# Table of surface energy and work function for films with (11-20) faces

The table lists surface energy and work function for 8 films with (11-20) faces, all calculated at the PBEsol level with GPAW 26.7.0.

\begin{tabular}{lrrrr}
\hline
crystal & crystal structure & film & surface energy (J/m²) & work function (eV) \\
\hline
MnCoGe(11-20) & P6\_3/mmc & 8.0 Å & 1.954 & 4.759 \\
CoAgO2(11-20) & R-3m & 4.3 Å & 1.599 & 4.632 \\
Al2Cu(11-20) & CdI2 type & 5.7 Å & 1.236 & 4.456 \\
TiWPC(11-20) & R3m & 7.8 Å & 2.380 & 4.388 \\
ZrRuN2(11-20) & R-3m & 8.2 Å & 3.146 & 4.035 \\
Ti2AlN(11-20) & P6\_3/mmc & 4.4 Å & 2.440 & 3.706 \\
Nb2C(11-20) & CdI2 type & 4.7 Å & 3.259 & 3.465 \\
Ti2InC(11-20) & P6\_3/mmc & 7.8 Å & 2.466 & 3.441 \\
\hline
\end{tabular}

- At 4.759 eV, the work function of MnCoGe(11-20) is the largest in the set, while Ti2InC(11-20) sits at the bottom with 3.441 eV.
- In general, the surface energy falls as the work function rises, with a few departures.
- Not every pair fits. MnCoGe(11-20) has 4.759 eV for the work function and Al2Cu(11-20) has 4.456 eV, but the surface energy of MnCoGe(11-20) (1.954 J/m²) is higher than that of Al2Cu(11-20) (1.236 J/m²).
- Splitting the table, the 3 crystals that contain carbon give a mean work function of 3.765 eV, and the remaining ones 4.318 eV.